For 17 crystals that contain carbon, the formation energy and volume per atom were obtained from rev-vdW-DF2 calculations carried out in CP2K, and the results are compiled below. Mean atomic masses were obtained from the formulae rather than from the calculations.

\begin{tabular}{lrrr}
\hline
crystal & mean atomic mass (u) & formation energy (eV/atom) & volume per atom (Å³) \\
\hline
Ti4C3N (Pm-3m) & 30 & -1.269 & 9.9 \\
Si3SnC2 (Cm) & 38 & 0.571 & 16.3 \\
TiTaC2 (R3m) & 63 & -0.275 & 13.5 \\
Hf3Ti3Al2C4 (P-3m1) & 65 & -0.872 & 14.0 \\
TaNbCN (Cm) & 75 & -0.880 & 11.2 \\
Zr2TiC3 (P-3m1) & 44 & -0.944 & 12.1 \\
WC (wurtzite) & 98 & 0.393 & 12.5 \\
GePb5C4 (P3m1) & 116 & 1.301 & 22.4 \\
Ba3Zr3In2C2 (P-4m2) & 94 & 0.090 & 26.4 \\
Hf2Si4Ge3C3 (P3m1) & 60 & 0.181 & 16.3 \\
ZrTiC2 (P4/mmm) & 41 & -0.892 & 11.7 \\
TiTa3C2 (C2/m) & 102 & -0.705 & 13.5 \\
HfSi2Te8C (P3m1) & 106 & 0.722 & 56.4 \\
Zr3Si3Ge2C4 (P3m1) & 46 & 0.028 & 16.0 \\
TaSiC2 (Pmm2) & 58 & 0.448 & 11.7 \\
Ge3Sn4Pb4C5 (P3m1) & 99 & 0.943 & 22.9 \\
Sc3InC (Pm-3m) & 52 & -0.750 & 18.6 \\
\hline
\end{tabular}

The formation energies range from −1.269 eV/atom for Ti4C3N to 1.301 eV/atom for GePb5C4. In most cases, the formation energy is higher where the volume per atom is larger. One counterexample is found in Sc3InC, whose volume per atom is larger than that of TaSiC2 (18.6 Å³ against 11.7 Å³) while its formation energy is lower (−0.750 eV/atom against 0.448 eV/atom). For the 6 crystals that contain titanium, the formation energy averages −0.826 eV/atom, against 0.277 eV/atom for all other entries.